# Computed surface energy and mean nearest-neighbour distance of films that contain phosphorus

Let's start with the table. It holds the surface energy and mean nearest-neighbour distance of 11 films that contain phosphorus, all computed with PET-MAD-S 1.6 in UPET.

```
crystal           crystal structure   film  surface energy (J/m²)  mean nearest-neighbour distance (Å)
In2SbP(11-20)                  P3m1  4.4 Å                  0.390                               2.5689
AlGa2AsP2(11-20)               P3m1  5.9 Å                  0.899                               2.3522
Al3GaP4(010)                     Cm  5.8 Å                  0.940                               2.3238
Ga3AsP2(100)                  I-4m2  5.8 Å                  0.849                               2.3605
AlGa2P2N(010)                    Cm  5.5 Å                  0.976                               2.0359
Ga3As2P(100)                   Imm2  8.0 Å                  0.727                               2.3738
CdSnBiP(11-20)                  R3m  6.7 Å                  0.509                               2.6028
Ba2Ag2BiP(11-20)              P-6m2  4.7 Å                  0.621                               2.8286
Ca2P(10-11)                    R-3m  3.5 Å                  0.615                               2.7235
GaIn2As2P(010)                   Cm  8.3 Å                  0.627                               2.4489
AlGa2SbP2(11-20)               P3m1  4.1 Å                  0.565                               2.3528
```

As a rough pattern, crystals with a higher surface energy tend to have a smaller mean nearest-neighbour distance, though not every pair follows it. One pair that breaks the pattern is Ba2Ag2BiP(11-20) and In2SbP(11-20). The surface energy of Ba2Ag2BiP(11-20) is 0.621 J/m² and that of In2SbP(11-20) is 0.390 J/m², yet the mean nearest-neighbour distance of Ba2Ag2BiP(11-20), 2.8286 Å, is larger than the 2.5689 Å of In2SbP(11-20).